Crystals that contain iron: band gap and net spin moment per atom

Values of band gap and net spin moment per atom for 9 crystals that contain iron. They were calculated in the unnamed plane-wave code with HSE06. Before these calculations, all structures had been relaxed with PBE. The mean atomic mass is given for reference. It follows directly from the formula.

| crystal | mean atomic mass (u) | band gap (eV) | net moment per atom (μB) |
|---|---|---|---|
| MnFe7N2 (P4/mmm) | 47.4 | 0.00 | 2.4 |
| FeSe (NiAs type) | 67.4 | 0.00 | 0.0 |
| Ba2FeMoO6 (Fm-3m) | 52.2 | 0.00 | 0.4 |
| FeO (P4_2/mmc) | 35.9 | 0.00 | 1.0 |
| Fe4N (Pm-3m) | 47.5 | 0.00 | 2.2 |
| KFeTe2 (C2/c) | 87.5 | 1.25 | 0.0 |
| Na3LiFe4Se8 (P1) | 58.2 | 2.18 | 0.0 |
| ZrFe2WO8 (Amm2) | 42.9 | 2.98 | 0.8 |
| MnGa2FeF10 (C2/m) | 31.4 | 3.36 | 0.6 |

- A larger net spin moment per atom mostly goes with a lower mean atomic mass in this table.
- Compare MnFe7N2 with MnGa2FeF10. MnFe7N2 has the larger net spin moment per atom (2.4 μB against 0.6 μB), but its mean atomic mass is higher (47.4 u against 31.4 u).
- Fe4N and ZrFe2WO8 also break the trend. Fe4N has the larger net spin moment per atom (2.2 μB against 0.8 μB), but its mean atomic mass of 47.5 u is higher than the 42.9 u of ZrFe2WO8.